Values of density, volume per atom and density of states near the Fermi level for a set of crystals that contain gallium

Here are 8 crystals that contain gallium with their density, volume per atom and density of states near the Fermi level, calculated with PBEsol using the unnamed plane-wave code. The mean atomic mass in the table is not a calculated result. It follows directly from the formula.

```json
[
  {"crystal": "AlGaAsP3", "structure": "P3m1", "density (g/cm³)": 3.5, "mean atomic mass (u)": 44.1, "volume per atom (Å³)": 20.7, "DOS within 0.2 eV of the Fermi level (states/eV per atom)": 0.174},
  {"crystal": "LiGaGe", "structure": "P6_3mc", "density (g/cm³)": 4.9, "mean atomic mass (u)": 49.8, "volume per atom (Å³)": 16.9, "DOS within 0.2 eV of the Fermi level (states/eV per atom)": 0.079},
  {"crystal": "GaSbP2", "structure": "P3m1", "density (g/cm³)": 4.4, "mean atomic mass (u)": 63.4, "volume per atom (Å³)": 23.9, "DOS within 0.2 eV of the Fermi level (states/eV per atom)": 0.371},
  {"crystal": "LiGaSb", "structure": "P6_3/mmc", "density (g/cm³)": 5.4, "mean atomic mass (u)": 66.1, "volume per atom (Å³)": 20.3, "DOS within 0.2 eV of the Fermi level (states/eV per atom)": 0.206},
  {"crystal": "Zn3Ga2", "structure": "R-3m", "density (g/cm³)": 6.8, "mean atomic mass (u)": 67.1, "volume per atom (Å³)": 16.4, "DOS within 0.2 eV of the Fermi level (states/eV per atom)": 0.355},
  {"crystal": "SrGa4", "structure": "I4/mmm", "density (g/cm³)": 5.9, "mean atomic mass (u)": 73.3, "volume per atom (Å³)": 20.5, "DOS within 0.2 eV of the Fermi level (states/eV per atom)": 0.215},
  {"crystal": "AlGaNi4Re2", "structure": "C2/m", "density (g/cm³)": 11.9, "mean atomic mass (u)": 88.0, "volume per atom (Å³)": 12.2, "DOS within 0.2 eV of the Fermi level (states/eV per atom)": 1.148},
  {"crystal": "ErGa3", "structure": "Cu3Au type", "density (g/cm³)": 8.7, "mean atomic mass (u)": 94.1, "volume per atom (Å³)": 18.0, "DOS within 0.2 eV of the Fermi level (states/eV per atom)": 2.318}
]
```

Looking at volume per atom, GaSbP2 comes out highest at 23.9 Å³ and AlGaNi4Re2 lowest at 12.2 Å³. Crystals with a larger volume per atom mostly have a lower density, though not in every case. Compare SrGa4 with LiGaGe. The volume per atom of SrGa4 is larger (20.5 Å³ against 16.9 Å³), and still its density of 5.9 g/cm³ is higher than that of LiGaGe, which is 4.9 g/cm³. Although its atoms take up more room, SrGa4 comes out denser than LiGaGe. Its mean atomic mass is 73.3 u, compared with 49.8 u for LiGaGe, and that more than makes up for the larger volume per atom.